The table below lists the formation energy and lattice parameter c I have calculated so far for 9 crystals of space group R-3m that contain boron, using PBE in ABINIT 10.8.3.

```
crystal  formation energy (eV/atom)   c (Å)
ZrTi2B6                      −1.012  10.061
Zr2HfB6                      −1.009  10.587
ZrHf2B6                      −1.005  10.535
ScTi2B6                      −0.982   9.970
Sc2TiB6                      −0.901  10.270
Zr2VB6                       −0.847  10.281
B6P                          −0.296  11.855
B6As                         −0.173  11.923
B6Sb                          0.027  12.067
```

On the whole, a higher formation energy is mostly found in the crystals whose lattice parameter c is larger. The trend does not hold for Zr2HfB6 and Sc2TiB6. Although the lattice parameter c of Zr2HfB6 is larger (10.587 Å compared with 10.270 Å), its formation energy of −1.009 eV/atom is lower than the −0.901 eV/atom of Sc2TiB6. Among these results, ScTi2B6 has the smallest lattice parameter c (9.970 Å) and B6Sb the largest lattice parameter c (12.067 Å). The 3 crystals that contain titanium have a mean lattice parameter c of 10.100 Å, while the others average 11.208 Å. In the series B6P 11.855 Å, B6As 11.923 Å, B6Sb 12.067 Å, only one element changes, moving down a group, and the lattice parameter c rises at each step.